# Progress table: density, mean nearest-neighbour distance and formation energy of crystals that contain silicon

The table below lists the density, mean nearest-neighbour distance and formation energy I have calculated so far for 12 crystals that contain silicon, using PBEsol in GPAW 26.7.0. The column of mean atomic mass is derived from the formula of each crystal rather than calculated.

```
crystal      structure  mean atomic mass (u)  density (g/cm³)  mean nearest-neighbour distance (Å)  formation energy (eV/atom)
SiGe2Sn2Pb3       Fmm2                129.05             6.80                               2.6760                      0.2210
Pd8SiPb3         P-6m2                125.09            12.39                               2.6150                     -0.2863
SiPb2C              Cm                113.62             8.84                               2.2262                      0.5030
SiGe7Sn4          P3m1                 84.28             5.31                               2.5243                      0.0737
W5Si9Ge           Imm2                 82.97            10.16                               2.5937                     -0.3931
RuWSi3Ge          P4mm                 73.63             8.99                               2.5192                     -0.2792
Si7Sn5            P3m1                 65.85             4.27                               2.4836                      0.1512
Si2GeSn             Cm                 61.88             4.32                               2.4371                      0.1011
Si4Ge7Sn          P3m1                 61.62             4.49                               2.4341                      0.0674
MgCdSi           I-4m2                 54.93             4.23                               2.7821                      0.2939
HfSi2PbO8         Imm2                 47.49             7.46                               1.8202                     -2.2924
SiGeC             Imma                 37.58             4.23                               2.0314                      0.6909
```

I split the table: the mean density is 8.87 g/cm³ for the 4 crystals that contain lead and 5.75 g/cm³ for the remaining ones. Broadly, a crystal with a higher formation energy has a lower density in these results. I note an exception in SiPb2C compared with Si2GeSn: its formation energy is higher (0.5030 eV/atom versus 0.1011 eV/atom), while its density is higher (8.84 g/cm³ versus 4.32 g/cm³). Another exception comes from SiGe2Sn2Pb3 and Si4Ge7Sn. Although SiGe2Sn2Pb3 has the higher formation energy of the two (0.2210 eV/atom versus 0.0674 eV/atom), its density (6.80 g/cm³) is higher than that of Si4Ge7Sn (4.49 g/cm³).